## Calculated minimum direct gaps of crystals that contain sulfur

The table below gives the minimum direct gaps of 14 crystals that contain sulfur, calculated with PBE in Elk. The geometries were taken from an earlier relaxation with PBEsol. The column of mean atomic mass follows directly from each formula rather than from the calculations.

\begin{tabular}{lrrr}
\hline
crystal & structure & minimum direct gap (eV) & mean atomic mass (u) \\
\hline
Pb2SeS & R-3m & 0.28 & 131 \\
Pb2SeS & P4/mmm & 0.16 & 131 \\
Rb2Pt3S4 & Fmmm & 1.49 & 98 \\
Ag2S & Cmcm & 1.05 & 83 \\
Zn2Cd4Se3S3 & P3m1 & 0.78 & 76 \\
CdS & wurtzite & 1.22 & 72 \\
CdS & NiAs type & 0.75 & 72 \\
Rb2Pd3S4 & Fmmm & 1.23 & 69 \\
Zn2SeS & R3m & 1.53 & 60 \\
ZrS2 & P4\_2/nmc & 0.87 & 52 \\
Mg2SeS & R3m & 2.75 & 40 \\
LiGaS2 & P-3m1 & 2.11 & 35 \\
Na3PS4 & I-43m & 2.22 & 29 \\
Na2Be3S4 & P-6m2 & 2.46 & 22 \\
\hline
\end{tabular}

- The largest minimum direct gap in the table belongs to Mg2SeS, at 2.75 eV, and the smallest to Pb2SeS (P4/mmm), at 0.16 eV.
- Where the mean atomic mass is higher, the minimum direct gap is generally smaller.
- One departure from the tendency involves Rb2Pt3S4 and ZrS2. Although Rb2Pt3S4 has the higher mean atomic mass of the two, at 98 u against 52 u, its minimum direct gap of 1.49 eV is larger than the 0.87 eV of ZrS2.